**Crystals of space group P2_1/c: band gaps**

The entries in the table are the band gaps of 6 crystals of space group P2_1/c, computed with HSE06@PBE in GPAW 26.7.0. The geometries entering these calculations come from an earlier relaxation with r2SCAN+D3(BJ). Unlike the other columns, the mean atomic mass needs no calculation. It is fixed by the formula alone.

| crystal | mean atomic mass (u) | band gap (eV) |
|---|---|---|
| Se | 78.97 | 2.0 |
| Se3Cl2 | 61.56 | 2.4 |
| SbTeI | 125.42 | 1.4 |
| AsS | 53.49 | 2.2 |
| S3Cl2 | 33.42 | 2.7 |
| Te3Cl2 | 90.74 | 1.9 |

The band gap ranges from 1.4 eV for SbTeI to 2.7 eV for S3Cl2. The mean atomic mass and the band gap run roughly against each other: a higher mean atomic mass usually comes with a smaller band gap. Se3Cl2 and AsS show that the rule can fail. The mean atomic mass is higher for Se3Cl2 (61.56 u) than for AsS (53.49 u), whereas the band gap is larger for Se3Cl2 (2.4 eV) than for AsS (2.2 eV). Taking the 3 crystals that contain chlorine as one group and the rest as another, the mean band gap comes to 2.3 eV and 1.9 eV.